Point defects in crystals that contain tin, distance to the site's neighbours, change in volume per atom and density of states near the Fermi level from calculation

For 9 point defects in crystals that contain tin, distance to the site's neighbours, change in volume per atom and density of states near the Fermi level were computed at the r2SCAN level using VASP 6.6.1 and are summarized in the table.

```
crystal     crystal structure                      defect  mean distance to neighbours (Å)  change in volume (%)  DOS within 0.4 eV of the Fermi level (states/eV per atom)
ZrTiSn2                Pmn2_1  Pb-doped, cell of 32 atoms                           3.0630                 0.481                                                      0.502
Pd2Pt2GeSn               Pmmm                      25% In                           2.9162                 3.116                                                      0.364
CuAuSn2                  P312                    16.7% Ag                           2.8611                 1.692                                                      0.339
CoCuSn2                 P-3m1                    16.7% Zn                           2.6989                 2.125                                                      0.558
Sn                    diamond   P-doped, cell of 32 atoms                           2.6727                -0.999                                                      0.122
Ni3Sn                P6_3/mmc  Pb-doped, cell of 24 atoms                           2.6641                 0.994                                                      0.732
Si4GeSn3                P-43m                    16.7% Sb                           2.6385                 0.617                                                      0.244
Si7Ge3Sn2                P3m1                     14.3% P                           2.4205                -0.517                                                      0.158
Ge5Sn3                  P-43m                     16.7% C                           2.1892                -8.390                                                      0.188
```

The data show a general trend of change in volume per atom rising with density of states near the Fermi level. Compared with Pd2Pt2GeSn with 25% In, Pb-doped Ni3Sn has a higher density of states near the Fermi level (0.732 states/eV per atom against 0.364 states/eV per atom), while its change in volume per atom is smaller (0.994 % against 3.116 %).